Results for iodine-doped crystals: substitution energy, distance to the site's neighbours and change in volume per atom

Each of the 7 iodine-doped crystals below was calculated with PBE+D3(BJ) in GPAW 26.7.0, and the table gives the resulting substitution energy, distance to the site's neighbours and change in volume per atom.

| crystal | crystal structure | defect | substitution energy (eV) | mean distance to neighbours (Å) | change in volume (%) |
|---|---|---|---|---|---|
| WMoSe2S2 | P3m1 | I-doped, cell of 24 atoms | 1.5 | 2.79 | 1.866 |
| Ga4SeS3 | P3m1 | I-doped, cell of 32 atoms | 1.4 | 2.82 | 1.293 |
| Al4TeSeS2 | P3m1 | I-doped, +1.5% biaxial strain in the (0001) plane, cell of 32 atoms | 1.4 | 2.87 | 1.403 |
| HfTeS | P3m1 | I-doped, cell of 27 atoms | 1.1 | 2.92 | 3.613 |
| Se | P3_221 | I-doped, cell of 27 atoms | 0.5 | 2.96 | 2.407 |
| Hf4Te5Se3 | P3m1 | I-doped, cell of 36 atoms | -0.5 | 2.97 | 0.450 |
| ZrSn3Se8 | P-3m1 | I-doped, cell of 36 atoms | -0.5 | 3.04 | 2.818 |

Sorted by distance to the site's neighbours, the crystals show no clear pattern in their changes in volume per atom. No crystal here has a change in volume per atom above that of I-doped HfTeS, which is 3.613 %, and none has one below that of I-doped Hf4Te5Se3, which is 0.450 %. Each defect is neutral, and its energy assumes that atoms are exchanged with the pure elements.